### Point defects in crystals that contain gold: outward shift of the neighbours, defect formation energy and maximum shift of a host atom

Below are SevenNet-l3i5 results for 9 point defects in crystals that contain gold. The calculations were run in SevenNet and give the outward shift of the neighbours, defect formation energy and maximum shift of a host atom of each crystal.

```
crystal  crystal structure                                                                  defect  mean outward shift of neighbours (Å)  defect formation energy (eV)  max. shift of a host atom (Å)
ScAuSi               P-6m2                       Au-on-Sc antisite (site 2 of 2), cell of 24 atoms                                 -0.01                         2.168                           0.04
Au2PdPt               P2/m       Pt-on-Au antisite (next to 6 Au, 4 Pd and 2 Pt), cell of 32 atoms                                 -0.02                         0.263                           0.03
MgAu             CsCl type                                            Au vacancy, cell of 31 atoms                                 -0.03                        -0.257                           0.03
LiAuS                 Fddd                                            Au vacancy, cell of 23 atoms                                 -0.04                         0.521                           0.21
AuPd                  R-3m  Au vacancy, +0.8% biaxial strain in the (0001) plane, cell of 31 atoms                                 -0.05                         0.745                           0.08
Au                     fcc                                            Au vacancy, cell of 26 atoms                                 -0.06                         0.431                           0.06
CrAuS2                R-3m                                            Au vacancy, cell of 27 atoms                                 -0.06                         0.208                           0.13
InAgAu3               P3m1              Au vacancy (next to 3 Ag, 6 Au and 2 In), cell of 29 atoms                                 -0.12                         0.388                           0.53
KAuF4               I4/mcm                                      Au-on-K antisite, cell of 24 atoms                                 -0.15                         5.919                           0.24
```

In this table, the outward shift of the neighbours mostly falls as the maximum shift of a host atom rises. A few crystals may depart from this. The Au vacancy in LiAuS and the Au vacancy in Au run against this trend. The Au vacancy in LiAuS has the larger maximum shift of a host atom (0.21 Å against 0.06 Å). Yet its outward shift of the neighbours is larger, at -0.04 Å against -0.06 Å.